Table of Debye temperature and bulk modulus for crystals of space group P-4m2

The values in this table are Debye temperature and bulk modulus for 11 crystals of space group P-4m2, calculated in UPET 0.3.1 at the PET-OMat-S level.

```json
[
  {"crystal": "Li2VSe2", "elastic Debye temperature (K)": 215.4, "bulk modulus (GPa)": 29.35},
  {"crystal": "SiGe3", "elastic Debye temperature (K)": 380.4, "bulk modulus (GPa)": 63.88},
  {"crystal": "CdCuO2", "elastic Debye temperature (K)": 301.4, "bulk modulus (GPa)": 106.71},
  {"crystal": "Fe2Co3Ni3", "elastic Debye temperature (K)": 470.4, "bulk modulus (GPa)": 175.14},
  {"crystal": "MgMnS2", "elastic Debye temperature (K)": 315.4, "bulk modulus (GPa)": 57.76},
  {"crystal": "MgMnSe2", "elastic Debye temperature (K)": 212.0, "bulk modulus (GPa)": 45.57},
  {"crystal": "MgMnTe2", "elastic Debye temperature (K)": 171.3, "bulk modulus (GPa)": 36.89},
  {"crystal": "Hg2TeS", "elastic Debye temperature (K)": 141.9, "bulk modulus (GPa)": 41.17},
  {"crystal": "In6Sb5P", "elastic Debye temperature (K)": 194.1, "bulk modulus (GPa)": 40.65},
  {"crystal": "GaAlAs2", "elastic Debye temperature (K)": 348.1, "bulk modulus (GPa)": 63.12},
  {"crystal": "MgZn3Se4", "elastic Debye temperature (K)": 262.7, "bulk modulus (GPa)": 52.65}
]
```

On the whole, the Debye temperature rises along with the bulk modulus: where the bulk modulus is higher, the Debye temperature is usually higher too. The trend does not hold everywhere. Hg2TeS has a higher bulk modulus than Li2VSe2 (41.17 GPa vs. 29.35 GPa), and still its Debye temperature (141.9 K) is lower than that of Li2VSe2 (215.4 K). A similar case is CdCuO2 against GaAlAs2. The bulk modulus of CdCuO2 is higher (106.71 GPa versus 63.12 GPa), but its Debye temperature of 301.4 K is lower than the 348.1 K of GaAlAs2. Looking at the Debye temperature, the range runs from 141.9 K for Hg2TeS up to 470.4 K for Fe2Co3Ni3.